**Calculated change in volume per atom and distance to the site's neighbours for point defects in crystals that contain yttrium**

The values in the table were obtained from r2SCAN calculations in VASP 6.6.1 and cover the change in volume per atom and distance to the site's neighbours of 17 point defects in crystals that contain yttrium.

| crystal | crystal structure | defect | change in volume (%) | mean distance to neighbours (Å) |
|---|---|---|---|---|
| YPt5 | P6/mmm | Sc-doped, cell of 36 atoms | −0.48 | 3.302 |
| YOs2 | P6_3/mmc | 25% Ca | −0.25 | 3.153 |
| YSb | zinc blende | La-doped, cell of 32 atoms | 0.87 | 3.145 |
| YIr2 | cubic Laves | 12.5% Zr | −0.76 | 3.125 |
| Y5Ir3 | P4/ncc | Zr-doped, cell of 32 atoms | −0.75 | 3.076 |
| Y3Pd4 | R-3 | 12.5% Au | 1.11 | 2.992 |
| Y2NiPdBi2 | R3m | Au-doped, cell of 24 atoms | 2.43 | 2.941 |
| Y2PCl3 | P4/mmm | Si-doped, cell of 24 atoms | 1.27 | 2.906 |
| KYS2 | R-3m | 12.5% As | 2.08 | 2.900 |
| YSe | rock salt | P-doped, cell of 32 atoms | −0.12 | 2.738 |
| Y2AlSi2 | Immm | 25% In | 2.03 | 2.735 |
| Ba2YCu3O7 | Pmmm | 7.14% Cl | 14.08 | 2.299 |
| Y4AsClO4 | P2/m | 12.5% N | 1.20 | 2.242 |
| YBe2BrN2 | P-6m2 | Se-doped, cell of 24 atoms | −1.46 | 2.203 |
| Cs2NaYF6 | Fm-3m | Sc-doped, cell of 40 atoms | −1.45 | 2.042 |
| YAlO3 | R-3c | 16.7% N | 1.88 | 1.926 |
| LaYTa2O8 | C2 | Nb-doped, cell of 24 atoms | 0.05 | 1.894 |

Ba2YCu3O7 with 7.14% Cl gave the largest change in volume per atom of all the crystals listed (14.08 %), and Se-doped YBe2BrN2 gave the smallest change in volume per atom (−1.46 %). Comparing the distance to the site's neighbours with the change in volume per atom gave no clear pattern for the crystals in the table. Among the crystals in the table, 4 contain oxygen. Their mean change in volume per atom came to 4.30 %, while the remaining crystals averaged 0.35 %.